# Computed lattice parameter a and density for a set of crystals of space group P-6m2 that contain nitrogen

Here the calculated lattice parameter a and density are shown for 19 crystals of space group P-6m2 that contain nitrogen. The values come from PBE calculations carried out in CP2K.

| crystal | a (Å) | density (g/cm³) |
|---|---|---|
| Ti2IN | 3.2675 | 6.17 |
| La2TiMoN4 | 3.2117 | 7.53 |
| ZrTiN2 | 3.0829 | 6.33 |
| Sc3AlN4 | 3.6538 | 3.55 |
| HfW5N6 | 2.9243 | 15.68 |
| Ta2WCN2 | 2.9435 | 14.99 |
| TaW2N3 | 2.8899 | 15.68 |
| InAlN2 | 3.5920 | 5.36 |
| CdSiN2 | 3.7263 | 5.26 |
| HfTa2NbN4 | 3.0047 | 13.14 |
| TiW2N3 | 2.8731 | 12.57 |
| La2VMoN4 | 3.1305 | 7.86 |
| MgTiIn2N4 | 3.5576 | 5.37 |
| HfV5N6 | 2.8459 | 7.83 |
| TiPbN2 | 3.8939 | 7.43 |
| TaNbN2 | 2.9504 | 11.52 |
| Nb2MoCN2 | 2.9575 | 8.20 |
| HfNb5N6 | 3.0139 | 9.19 |
| WMo2N3 | 2.8539 | 11.47 |

Across most of the table, the crystals with a higher density are the ones with a smaller lattice parameter a. One exception is HfTa2NbN4 compared with HfV5N6: its density is higher, 13.14 g/cm³ against 7.83 g/cm³, but its lattice parameter a of 3.0047 Å is larger than the 2.8459 Å of HfV5N6.

Likewise, Ta2WCN2 has a higher density than WMo2N3 (14.99 g/cm³ and 11.47 g/cm³), while its lattice parameter a is larger than that of WMo2N3 (2.9435 Å and 2.8539 Å). The crystals La2TiMoN4 and TiPbN2 have nearly the same density, 7.53 g/cm³ and 7.43 g/cm³, but clearly different values of the lattice parameter a, 3.2117 Å and 3.8939 Å. Of the crystals in the table, TiPbN2 has the largest lattice parameter a, at 3.8939 Å, and HfV5N6 has the smallest, at 2.8459 Å. Taken together, the 5 crystals in the table that contain tungsten have a mean lattice parameter a of 2.8969 Å. For the other crystals, the mean is 3.2778 Å. Volumes calculated with PBE tend to be slightly larger than measured ones, which makes the densities slightly too low.